**Calculated minimum direct gaps of crystals of three elements**

This table gives minimum direct gaps for 8 crystals of three elements. They were computed in FLEUR MaX-R8.1 at the LDA level. Geometries were taken from a prior relaxation with r2SCAN. No calculation is needed for the mean atomic mass, which follows from the formula.

| crystal | structure | mean atomic mass (u) | minimum direct gap (eV) |
|---|---|---|---|
| ZrSiC2 | P6_3mc | 35.83 | 0.8 |
| LiCuCl2 | R-3m | 35.35 | 2.0 |
| YNiSb | half-Heusler | 89.79 | 1.2 |
| SrSnO3 | Imma | 50.87 | 1.8 |
| SrCu2O2 | I4_1/amd | 49.34 | 1.8 |
| GaAlP2 | I-42d | 39.66 | 1.5 |
| Al2SbP | P3m1 | 51.67 | 0.2 |
| TiSi3O8 | P2/m | 21.68 | 1.1 |

Within this table, the mean atomic mass does not follow the minimum direct gap in any clear way.